Volume per atom, density and formation energy across crystals that contain iron

Below are 10 crystals that contain iron with their volume per atom, density and formation energy, all computed at the SevenNet-0 level using SevenNet.

| crystal | structure | volume per atom (Å³) | density (g/cm³) | formation energy (eV/atom) |
|---|---|---|---|---|
| V4Fe4Bi3Sb | P-43m | 17.34 | 9.385 | 0.1671 |
| Cr2FeS4 | spinel | 16.88 | 4.047 | -0.5912 |
| FeNi3Pd3Pt | P-4m2 | 13.44 | 11.529 | -0.0339 |
| FeTe | NiAs type | 18.30 | 8.325 | -0.0247 |
| Fe2Co5Cu3 | P3m1 | 11.27 | 8.798 | 0.0659 |
| Li2Fe2AsP | P4mm | 14.48 | 4.424 | -0.5797 |
| FeCo4Ni | P3m1 | 10.88 | 8.912 | 0.0513 |
| ZrNbFe4 | F-43m | 13.94 | 8.088 | -0.2490 |
| Mn3Ga2Fe3 | Amm2 | 12.01 | 8.151 | -0.0714 |
| NbFe6Pb6 | P6/mmm | 18.70 | 11.414 | 0.4150 |

In this set, the volume per atom is largest for NbFe6Pb6 (18.70 Å³) and smallest for FeCo4Ni (10.88 Å³). In this table, formation energy and volume per atom show no clear relation.